This table covers 18 crystals that contain silicon. It gives their density and formation energy, calculated with PBEsol. The program was VASP 6.6.1. The mass column needs no calculation. The formula fixes it.

| crystal | structure | density (g/cm³) | mean atomic mass (u) | formation energy (eV/atom) |
|---|---|---|---|---|
| Sc2CoSiP4 | P-6m2 | 3.20 | 37.60 | -0.216 |
| SiGe | Pm | 3.93 | 50.36 | 0.011 |
| Mo2Si5C7 | R3m | 4.50 | 29.74 | 0.005 |
| Ti2NbVSi8 | C222 | 4.73 | 38.69 | -0.641 |
| SiSe2 | rutile | 4.93 | 62.01 | -0.121 |
| ZrSiC2 | Pm | 5.05 | 35.83 | -0.263 |
| SiGe5C2 | P-42m | 5.21 | 51.91 | 0.510 |
| MgSiSb2 | R-3m | 5.22 | 73.98 | 0.031 |
| VSi2BiO8 | I-4m2 | 5.60 | 37.01 | -2.103 |
| Zr3NiSi4 | Pm | 5.68 | 55.59 | -0.711 |
| ZnInSiN3 | Cc | 5.87 | 41.72 | -0.600 |
| ZrNiSi2 | Pmn2_1 | 6.09 | 51.52 | -0.734 |
| Nb7NiSi8 | Pm | 6.56 | 58.36 | -0.567 |
| Co3PdSi2Ge2 | Pm | 7.85 | 60.58 | -0.461 |
| SiPb2C2 | R3m | 8.32 | 93.30 | 1.337 |
| ZrTaSiGe | Pm | 9.30 | 93.22 | -0.602 |
| Ni2Pt2Si3Ge | I4mm | 10.38 | 83.05 | -0.499 |
| W5SiB2 | I4/mcm | 16.06 | 121.11 | -0.315 |

The mean atomic mass and the density tend to rise together. A higher mean atomic mass usually comes with a higher density. Not every pair fits. For SiSe2 the mean atomic mass is 62.01 u and the density is 4.93 g/cm³. For ZnInSiN3 they are 41.72 u and 5.87 g/cm³. The density of SiSe2 is lower, although its mean atomic mass is higher. For SiSe2 the mean atomic mass is higher than for ZnInSiN3. The density of SiSe2 is nonetheless lower. This follows from the volumes per atom, 20.9 Å³ for SiSe2 and 11.8 Å³ for ZnInSiN3. The highest density belongs to W5SiB2, at 16.06 g/cm³. The lowest density belongs to Sc2CoSiP4, at 3.20 g/cm³. A calculated result says nothing about synthesis. Some of these crystals are known only on paper.